The mean nearest-neighbour distance and minimum direct gap shown here for 14 sheets that contain selenium were obtained by calculation, with PBE as the method and VASP as the program.

\begin{tabular}{lrr}
\hline
crystal & mean nearest-neighbour distance (Å) & minimum direct gap (eV) \\
\hline
SnBiSbSe4 & 2.914 & 0.88 \\
Bi2SeS2 & 2.846 & 1.38 \\
ScAsTeSe2 & 2.706 & 1.27 \\
Bi2As4Te3Se6 & 2.729 & 0.76 \\
SiSe2 & 2.484 & 1.08 \\
Hf3SeS5 & 2.560 & 1.22 \\
GePb3TeSe2S & 2.755 & 1.11 \\
TiSeS & 2.461 & 0.94 \\
W2Se3O & 2.309 & 1.84 \\
GePb3Se4 & 2.799 & 0.94 \\
GeBi2Te2Se2 & 2.926 & 0.86 \\
Bi2Sb2TeSe3S2 & 2.827 & 0.93 \\
GaBiTe2Se & 2.639 & 1.07 \\
Hf2Se3S3 & 2.447 & 0.63 \\
\hline
\end{tabular}

The mean nearest-neighbour distance spans from 2.309 Å for W2Se3O up to 2.926 Å for GeBi2Te2Se2. We see no systematic link between the mean nearest-neighbour distance and the minimum direct gap among these crystals. With mean nearest-neighbour distances of 2.706 Å and 2.729 Å, ScAsTeSe2 and Bi2As4Te3Se6 are nearly level, whereas their minimum direct gaps of 1.27 eV and 0.76 eV are not.